## Crystals of space group P-43m that contain sulfur and their transverse speed of sound and formation energy

The table lists transverse speed of sound and formation energy for 6 crystals of space group P-43m that contain sulfur. All values were calculated with SevenNet-0 in SevenNet 0.13.0.

```
crystal     transverse speed of sound (km/s)  formation energy (eV/atom)
Mg4Se3S                                  2.5                      -1.291
BeCu3S4                                  2.3                      -0.398
Na3Li4AgS4                               2.3                      -1.025
Zn4Se3S                                  2.2                      -0.737
NaLi4Ag3S4                               1.9                      -0.790
Hg4Se3S                                  1.0                      -0.187
```

Crystals with a higher transverse speed of sound mostly have a lower formation energy. The trend does not hold for BeCu3S4 and NaLi4Ag3S4. Although the transverse speed of sound of BeCu3S4 is higher (2.3 km/s versus 1.9 km/s), its formation energy is higher (-0.398 eV/atom versus -0.790 eV/atom). Hg4Se3S and Mg4Se3S mark the two ends of the range in formation energy, with -0.187 eV/atom and -1.291 eV/atom.